### Computed maximum atomic spin moment and maximum gap near the Fermi level of point defects in crystals that contain selenium

Here we have 20 point defects in crystals that contain selenium. Their maximum atomic spin moment and maximum gap near the Fermi level were computed with r2SCAN, using the unnamed code.

```
crystal        crystal structure                                                       defect  max. spin moment of an atom (μB)  max. gap near the Fermi level (eV)
Cu3PSe4                   Pmn2_1                                   Mn-doped, cell of 32 atoms                             4.146                                 0.2
Bi2SeO2                   I4/mmm                                                     3.85% Ru                             3.324                                 0.6
SrAgBiSe3                 P2_1/m                                   Sn-doped, cell of 24 atoms                             0.178                                 0.9
ZnAl2Se4                     I-4                                                       10% Ge                             0.154                                 1.4
TaCu3Se4                   P-43m                          Cu-on-Ta antisite, cell of 32 atoms                             0.253                                 1.2
Bi2Sb2Te2SeS3                  –                                                25% Si, sheet                             0.176                                 0.5
MnBi2Se4                    C2/m                                   Sn-doped, cell of 28 atoms                             4.380                                 0.9
MnCdSe2                       Cm                                    S-doped, cell of 32 atoms                             4.306                                 1.4
KFeSe2                      C2/c                                 Se vacancy, cell of 31 atoms                             3.364                                 1.0
GaIn5Se6                       –     Ga-on-Se antisite (site 5 of 6), sheet, cell of 36 atoms                             0.123                                 0.7
PbSe                   rock salt                                                      3.7% Hf                             0.000                                 0.9
Mg2Cd2Te3Se                   C2                                                     5.56% Sb                             0.243                                 1.2
ScSbTe2Se                      –                   Te-on-Sb antisite, sheet, cell of 35 atoms                             0.202                                 0.5
GaAgSe2                    I-42d                                    P-doped, cell of 32 atoms                             0.262                                 0.7
Ge2Se3S                       C2                                                     8.33% As                             0.344                                 1.0
MgSe                 zinc blende                                   Pt-doped, cell of 54 atoms                             0.926                                 1.5
Rb5CuSe3                   P-62m                                   Sb-doped, cell of 27 atoms                             0.172                                 0.4
CdSe                    wurtzite                                   Mn-doped, cell of 36 atoms                             4.457                                 1.0
ZnCd4Te4Se                 I-4m2  Te-on-Cd antisite (next to 2 Se and 2 Te), cell of 30 atoms                             0.678                                 0.3
Zn3Al2Se6                     R3                                   Bi-doped, cell of 44 atoms                             0.222                                 1.6
```

For the maximum atomic spin moment, the extremes are Mn-doped CdSe (4.457 μB) and PbSe with 3.7% Hf (0.000 μB). In this table, the maximum atomic spin moment and the maximum gap near the Fermi level show no clear relation to each other.